The table below gives calculated transverse speed of sound and lattice parameter c for 6 crystals of space group P4/mcc, obtained with PET-OMat-S as implemented in UPET 0.3.1.

| crystal | transverse speed of sound (km/s) | c (Å) |
|---|---|---|
| Mn4BC | 3.62 | 4.370 |
| Ti4NiP | 3.23 | 4.883 |
| TaS4 | 3.06 | 6.105 |
| CoW4P | 2.48 | 4.887 |
| TaSe4 | 2.05 | 6.305 |
| NbTe4 | 1.37 | 6.760 |

Of the crystals listed, NbTe4 has the lowest transverse speed of sound (1.37 km/s) and Mn4BC the highest (3.62 km/s). In most cases, the entries with a higher transverse speed of sound are those with a smaller lattice parameter c. TaS4 and CoW4P go against this tendency. The transverse speed of sound of TaS4 is higher (3.06 km/s compared with 2.48 km/s), but its lattice parameter c, at 6.105 Å, is larger than the 4.887 Å of CoW4P.